This table collects the calculated surface energy and density of states near the Fermi level of 10 films with (110) faces. All values come from PBEsol calculations carried out in VASP 6.6.1.

| crystal | crystal structure | film | surface energy (J/m²) | DOS within 0.2 eV of the Fermi level (states/eV per atom) |
|---|---|---|---|---|
| PtRh(110) | P4/mmm | 9.6 Å | 2.53 | 1.858 |
| CoPd(110) | Pmmm | 4.2 Å | 1.87 | 1.004 |
| AlNiCuRh(110) | Pmm2 | 4.3 Å | 1.67 | 1.003 |
| Ni2AuSn(110) | Heusler | 6.5 Å | 1.29 | 0.624 |
| MgIr2Si(110) | Heusler | 6.3 Å | 1.62 | 0.558 |
| TiH2(110) | fluorite | 9.3 Å | 1.91 | 0.557 |
| NiIrSi2(110) | Pmm2 | 4.5 Å | 1.41 | 0.555 |
| Zr2CO(110) | P4/mmm | 9.2 Å | 1.48 | 0.401 |
| TaC(110) | rock salt | 11.0 Å | 3.60 | 0.366 |
| ZrN(110) | rock salt | 9.7 Å | 2.84 | 0.348 |

No clear pattern links the surface energy to the density of states near the Fermi level in these data. For the 3 crystals that contain nickel, the surface energy averages 1.46 J/m². The remaining entries average 2.26 J/m². The surface energy ranges from 1.29 J/m² for Ni2AuSn(110) to 3.60 J/m² for TaC(110).